### Computed Debye temperature, volume per atom, longitudinal speed of sound and elastic constant C11 of selected crystals that contain lanthanum

This table gives Debye temperature, volume per atom, longitudinal speed of sound and elastic constant C11 for 8 crystals that contain lanthanum. None of these values are measured. They come from PET-OMat-S calculations carried out in UPET 0.3.1.

```
crystal    structure  elastic Debye temperature (K)  volume per atom (Å³)  longitudinal speed of sound (km/s)  C11 (GPa)
La2FeCoO6      Fm-3m                         539.62                11.578                               6.542      322.5
LaHfTaO6        P312                         370.88                14.533                               5.267      264.7
La2MoO6        P-31m                         364.04                14.882                               5.817      218.2
LaPd2As2      P4/mmm                         219.54                20.015                               3.891      150.5
LaMnCrGe2      I-4m2                         342.19                18.910                               4.622      130.3
La3AlGe        Pm-3m                         226.29                37.533                               3.828      101.5
La3CoBr3       Pm-3m                         219.87                31.257                               3.757       94.4
LaAg2         P6/mmm                         151.94                24.914                               2.940       91.9
```

The longitudinal speed of sound and the volume per atom tend to move in opposite directions here: a higher longitudinal speed of sound usually comes with a smaller volume per atom. La3AlGe and LaAg2 go against this trend. La3AlGe has the higher longitudinal speed of sound of the two (3.828 km/s against 2.940 km/s), yet its volume per atom (37.533 Å³) is larger than that of LaAg2 (24.914 Å³). If we separate out the 3 crystals that contain oxygen, their mean volume per atom comes to 13.664 Å³, against 26.526 Å³ for the rest.